In this section we compare 13 crystals of space group Ama2. With PET-MAD-S 1.6 in UPET, we calculate their density and mean nearest-neighbour distance, which the table lists. The mean atomic mass does not come from the calculations. It follows directly from the chemical formula.

| crystal | density (g/cm³) | mean nearest-neighbour distance (Å) | mean atomic mass (u) |
|---|---|---|---|
| In2CdTe4 | 5.574 | 2.800 | 121.78 |
| Cu2HgGeTe4 | 6.510 | 2.595 | 113.84 |
| In2CdSe4 | 5.310 | 2.594 | 93.99 |
| ZnCu2GeTe4 | 5.901 | 2.580 | 96.94 |
| SnPb2S4 | 5.818 | 2.544 | 94.48 |
| SiSn | 4.473 | 2.497 | 73.40 |
| CuAg2AsSe4 | 5.856 | 2.425 | 83.76 |
| ZnGa2Se4 | 5.079 | 2.408 | 74.39 |
| ZnCu2GeSe4 | 5.521 | 2.403 | 72.62 |
| LiTaAlP3 | 4.259 | 2.393 | 51.30 |
| SiGe | 3.908 | 2.379 | 50.36 |
| ZnCu2GeS4 | 4.323 | 2.253 | 49.17 |
| In2PbO4 | 6.478 | 2.076 | 71.55 |

At 6.510 g/cm³, the density of Cu2HgGeTe4 is the highest density in the table. The lowest density belongs to SiGe, with 3.908 g/cm³. The mean atomic mass and the density mostly rise together: a higher mean atomic mass usually comes with a higher density. In2CdSe4 does not follow this trend. Its mean atomic mass is higher than that of In2PbO4 (93.99 u against 71.55 u), but its density is lower (5.310 g/cm³ against 6.478 g/cm³). In In2CdSe4 the atoms are heavier than in In2PbO4, but they also have more room, at 29.393 Å³ per atom against 18.340 Å³. Density is mean atomic mass divided by volume per atom, so the larger volume makes In2CdSe4 the less dense of the two. We see a steady rise of the density along ZnCu2GeS4 4.323 g/cm³, ZnCu2GeSe4 5.521 g/cm³, ZnCu2GeTe4 5.901 g/cm³, where each step swaps one element for the next heavier member of its group.